### Crystals that contain tin, calculated band gaps

For 10 crystals that contain tin, band gaps were calculated with HSE06@PBE using GPAW. The results are listed below. Crystal structures were relaxed beforehand with PBE+D3(BJ). The mean atomic mass is not a calculated result. It follows from the formula.

| crystal | structure | band gap (eV) | mean atomic mass (u) |
|---|---|---|---|
| Sn2Se3S | P2/m | 1.1 | 84 |
| Sn5Se7S3 | Cm | 1.2 | 83 |
| GeSn2Se4S2 | Cm | 0.8 | 77 |
| MgSn2PbO4 | I4mm | 2.5 | 67 |
| ZnSn3O4 | Amm2 | 1.3 | 61 |
| ZnSnS3 | R3c | 1.2 | 56 |
| SnCl4 | I4/mmm | 2.3 | 52 |
| Mg2CdSn3O6 | P4mm | 1.9 | 51 |
| ZrGe2SnO8 | Pmm2 | 2.3 | 40 |
| CaSnF4 | P4/nmm | 4.4 | 39 |

Band gap is largest for CaSnF4 (4.4 eV) and smallest for GeSn2Se4S2 (0.8 eV). The table shows a tendency for band gap to be smaller where mean atomic mass is higher.

An exception: MgSn2PbO4 has a mean atomic mass of 67 u against 51 u for Mg2CdSn3O6, so the higher value, but a band gap of 2.5 eV against 1.9 eV, which is larger. The 4 entries that contain sulfur have an average band gap of 1.1 eV, compared with 2.5 eV for all other entries. Some of these crystals exist only on paper. Calculations of this kind cannot show whether all of them can be made.